**Summary of volume per atom and lattice thermal conductivity at 300 K in crystals of four elements**

This table covers 13 crystals of four elements. Their volume per atom and lattice thermal conductivity at 300 K were calculated in UPET at the PET-MAD-S 1.6 level. The mean atomic mass is not a calculated result but follows from the formula.

| crystal | structure | mean atomic mass (u) | volume per atom (Å³) | lattice thermal conductivity at 300 K (W/(m K)) |
|---|---|---|---|---|
| YAl2GaN4 | P-42m | 33.6 | 12.41 | 45 |
| CdSnAsP | I2_12_12_1 | 84.3 | 26.89 | 13 |
| AlInSbP | Pmm2 | 73.6 | 27.23 | 19 |
| Al2GaInN4 | I-4 | 36.8 | 11.80 | 58 |
| HfTiGe2O8 | I-4 | 41.6 | 9.90 | 5 |
| Al2Ga2SbP3 | Amm2 | 51.0 | 22.44 | 24 |
| ZrHfGe2O8 | I-4 | 45.2 | 10.39 | 10 |
| Al3Ga3Sb5As | P3m1 | 81.2 | 28.09 | 25 |
| Ga5SbAsP3 | R3m | 63.8 | 22.33 | 21 |
| Ba2TiSnO6 | Fm-3m | 53.7 | 13.42 | 8 |
| AlIn2AsP2 | P3m1 | 65.6 | 24.76 | 33 |
| Ba2AgClO2 | R-3m | 75.0 | 26.10 | 3 |
| MgSnAsP | I2_12_12_1 | 62.2 | 26.46 | 13 |

- In this set, the lattice thermal conductivity at 300 K is highest for Al2GaInN4 (58 W/(m K)) and lowest for Ba2AgClO2 (3 W/(m K)).
- For these crystals, knowing the mean atomic mass says little about the lattice thermal conductivity at 300 K.
- Taken as a group, the 6 crystals that contain aluminium have a mean lattice thermal conductivity at 300 K of 34 W/(m K), while the others have one of 10 W/(m K).